Computed minimum direct gap, ionisation energy and effective electron mass for single layers

This memo reports the minimum direct gap, ionisation energy and effective electron mass of 7 single layers. All values were calculated with HSE06 using VASP.

| crystal | minimum direct gap (eV) | ionisation energy (eV) | electron mass (mₑ) |
|---|---|---|---|
| Ge2Bi2Te5 | 1.28 | 5.36 | 0.10 |
| Ge2Bi2Se5 | 1.15 | 5.87 | 0.13 |
| Ge2Bi2S5 | 1.22 | 6.19 | 0.16 |
| InI3 | 2.98 | 7.07 | 1.34 |
| InBr3 | 4.27 | 8.19 | 0.61 |
| InCl3 | 5.43 | 9.19 | 0.73 |
| MgCl2 | 7.49 | 9.23 | 0.40 |

The effective electron mass ranges from 0.10 mₑ for Ge2Bi2Te5 to 1.34 mₑ for InI3. In general, crystals with a higher ionisation energy also have a larger effective electron mass, although the relation is not strict. One exception is MgCl2, compared with InI3. Although the ionisation energy of MgCl2 is higher (9.23 eV against 7.07 eV), its effective electron mass (0.40 mₑ) is smaller than that of InI3 (1.34 mₑ).